### Table of mean nearest-neighbour distance, transverse speed of sound, elastic constant C12 and shear modulus for crystals that contain palladium

We calculate the mean nearest-neighbour distance, transverse speed of sound, elastic constant C12 and shear modulus of 7 crystals that contain palladium with PET-OMat-S, using UPET 0.3.1, and collect the results in the table below.

```
crystal             mean nearest-neighbour distance (Å)  transverse speed of sound (km/s)  C12 (GPa)  shear modulus (GPa)
Pd3Pt (Cu3Au type)                                2.788                             1.792      165.6                 44.7
Ni3PdPt4 (P4mm)                                   2.609                             2.142      181.8                 73.0
Pd3Ge (Cu3Au type)                                2.779                             2.315      143.0                 57.4
Ni3Pd (P6_3/mmc)                                  2.515                             2.481      150.8                 60.0
Pd3Sn7 (Im-3m)                                    2.863                             1.039       64.4                  8.8
LaPd3 (Cu3Au type)                                2.991                             2.118       79.8                 45.1
ZnPd (P4/mmm)                                     2.671                             2.280       90.8                 51.3
```

The table shows a tendency for mean nearest-neighbour distance to fall where shear modulus rises. Compare Ni3PdPt4 with Ni3Pd: Ni3PdPt4 has the higher shear modulus, 73.0 GPa against 60.0 GPa, while its mean nearest-neighbour distance of 2.609 Å is larger than the 2.515 Å of Ni3Pd. The mean nearest-neighbour distance ranges from 2.515 Å for Ni3Pd to 2.991 Å for LaPd3.